Table of change in volume per atom, distance to the site's neighbours and maximum gap near the Fermi level for point defects in crystals that contain indium

Calculations with r2SCAN in the unnamed code gave the change in volume per atom, distance to the site's neighbours and maximum gap near the Fermi level listed here for 16 point defects in crystals that contain indium.

```
crystal,crystal structure,defect,change in volume (%),mean distance to neighbours (Å),max. gap near the Fermi level (eV)
GaIn3SbP3,R3m,"Sn-doped, cell of 32 atoms",2.042,2.664,0.24
AlIn3P4,P-42m,"25% Se, −2.4% biaxial strain in the (001) plane",4.146,2.663,1.12
GaInP2,P-4m2,"Sn-doped, cell of 32 atoms",0.721,2.549,1.24
ScAlGa2In2N6,Cm,"Se-doped, cell of 36 atoms",4.015,2.542,1.49
CuInS2,I-42d,10% Cd,2.705,2.539,0.26
In2Ag2Se3S,C2,"Ge-doped, cell of 32 atoms",-0.561,2.494,0.27
Ga3InP4,Amm2,"Cd-doped, cell of 32 atoms",-0.275,2.493,1.32
Al4In3As7,R3m,"Si-doped, cell of 42 atoms",0.093,2.457,1.11
AlInP2,P3m1,"Ga-doped, cell of 36 atoms",-0.030,2.412,1.67
Sc3InN4,P4/mmm,"O-doped, cell of 32 atoms",-0.193,2.314,0.75
Sc5InN6,P2/m,"O-doped, cell of 24 atoms",-0.313,2.311,1.04
YScIn2N4,R-3m,"Ga-doped, cell of 32 atoms",-0.729,2.245,0.92
InCuO2,R-3m,"Co-doped, cell of 28 atoms",-2.833,2.061,0.58
InBiO3,R3c,"Ga-doped, cell of 40 atoms",-1.784,2.050,3.47
InN,wurtzite,"Ta-doped, cell of 36 atoms",0.612,1.966,0.25
In2Ge2O7,C2/m,10% Si,-0.987,1.634,2.83
```

At 2.664 Å, the distance to the site's neighbours of Sn-doped GaIn3SbP3 is the largest in the table. The smallest is that of In2Ge2O7 with 10% Si, at 1.634 Å. Where the change in volume per atom is larger, the distance to the site's neighbours is mostly larger too. Ta-doped InN and Ge-doped In2Ag2Se3S go against this tendency. The change in volume per atom of Ta-doped InN is larger (0.612 % against −0.561 %), yet its distance to the site's neighbours is smaller: 1.966 Å against 2.494 Å. Averaged over the 3 crystals that contain oxygen, the distance to the site's neighbours is 1.915 Å. For the rest it is 2.435 Å.